# Formation energy and Drude plasma energy in a set of crystals that contain cadmium

We used the unnamed code with PBEsol to calculate the formation energy and Drude plasma energy of 8 crystals that contain cadmium. The table shows what came out.

\begin{tabular}{lrr}
\hline
crystal & formation energy (eV/atom) & Drude plasma energy (eV) \\
\hline
CdCuSi (P6\_3/mmc) & 0.2087 & 8.386 \\
HfCd3 (I4/mmm) & 0.1148 & 4.759 \\
CdCuP (P6\_3/mmc) & 0.0239 & 4.814 \\
CdAg2Au (P-3m1) & -0.0397 & 7.836 \\
La2CdCu (P4/mmm) & -0.1930 & 4.234 \\
LuCdGe (P6\_3mc) & -0.4013 & 4.337 \\
V3CdN (Pm-3m) & -0.4680 & 3.471 \\
Ti3CdN (Pm-3m) & -0.9276 & 2.896 \\
\hline
\end{tabular}

Most of the time, the crystals whose formation energy is higher are also the ones whose Drude plasma energy is higher. This does not hold for HfCd3 and CdAg2Au, though: the formation energy of HfCd3 is higher (0.1148 eV/atom compared with −0.0397 eV/atom), yet its Drude plasma energy is lower than that of CdAg2Au (4.759 eV compared with 7.836 eV). The Drude plasma energy ranges from 2.896 eV for Ti3CdN up to 8.386 eV for CdCuSi.